We calculated the density of states near the Fermi level and Fermi velocity of 17 crystals of space group P-6m2 with LDA in Quantum ESPRESSO 7.5. The table collects the results. The calculations use structures previously relaxed with PBEsol. The column of mean atomic mass comes from the formula, not from the calculations.

\begin{tabular}{lrrr}
\hline
crystal & DOS within 0.2 eV of the Fermi level (states/eV per atom) & mean atomic mass (u) & mean Fermi velocity (×10⁵ m/s) \\
\hline
TaMoCN & 0.48 & 75.73 & 4.96 \\
BaTaSe2 & 0.50 & 119.06 & 4.70 \\
Re3Mo & 1.02 & 163.65 & 4.09 \\
TaMoN2 & 0.44 & 76.23 & 4.90 \\
CoNi2Cu & 1.15 & 59.97 & 2.87 \\
Ni2AsP & 0.50 & 55.82 & 5.60 \\
CoNi2Pd & 1.23 & 70.68 & 2.78 \\
SrTaSe2 & 0.55 & 106.63 & 3.48 \\
TaPbSe2 & 0.42 & 136.52 & 5.04 \\
TaWN2 & 0.40 & 98.20 & 5.76 \\
CoNi2Ru & 1.38 & 69.35 & 2.52 \\
V2SbTe & 0.91 & 87.81 & 2.04 \\
TaInSe2 & 0.39 & 113.43 & 4.44 \\
NbVN2 & 0.32 & 42.97 & 3.25 \\
Fe2SbTe & 0.83 & 90.26 & 3.20 \\
TaNbN2 & 0.08 & 75.47 & 4.65 \\
Cr2SbTe & 0.69 & 88.34 & 3.61 \\
\hline
\end{tabular}

In general, the density of states near the Fermi level is lower for crystals whose Fermi velocity is higher. One exception is Ni2AsP, whose Fermi velocity (5.60 ×10⁵ m/s) is higher than that of NbVN2 (3.25 ×10⁵ m/s) while its density of states near the Fermi level (0.50 states/eV per atom) is higher than that of NbVN2 (0.32 states/eV per atom).